Films that contain magnesium: electron affinity and ionisation energy

Each of the 12 films that contain magnesium below appears with its electron affinity and ionisation energy, computed with r2SCAN in VASP. Structural relaxation preceded the calculations and was done with PBEsol.

```
crystal          crystal structure    film  electron affinity (eV)  ionisation energy (eV)
MgCdS2(110)                 P4/mmm  15.9 Å                   4.223                   5.014
MgCd2Se3(100)                I-4m2  10.7 Å                   4.001                   6.112
MgGaInO4(11-20)                R3m   5.0 Å                   3.947                   6.035
MgS2(11-20)                   R-3m   9.8 Å                   3.728                   5.184
Mg3P2(11-20)                 P-3m1   6.2 Å                   3.653                   4.770
LiMgAs(100)                 P4/nmm  11.8 Å                   3.596                   3.625
MgHgTeSe(11-20)                R3m   4.4 Å                   3.589                   5.778
MgTe(10-10)               wurtzite   7.9 Å                   3.061                   6.154
MgSiN2(11-20)                  R3m   9.2 Å                   2.882                   4.853
CaMg2Bi2(0001)               P-3m1  15.2 Å                   2.688                   3.896
MgS(001)                 rock salt  15.5 Å                   2.251                   5.718
MgF2(001)                   rutile  10.7 Å                   1.323                   8.268
```

At 4.223 eV, the electron affinity of MgCdS2(110) is the largest in the table, while MgF2(001) has the smallest, 1.323 eV. The ionisation energy and the electron affinity show no clear relation in this table. For MgHgTeSe(11-20) and MgS(001), the ionisation energy is nearly identical (5.778 eV, 5.718 eV), while the electron affinity is 3.589 eV and 2.251 eV respectively.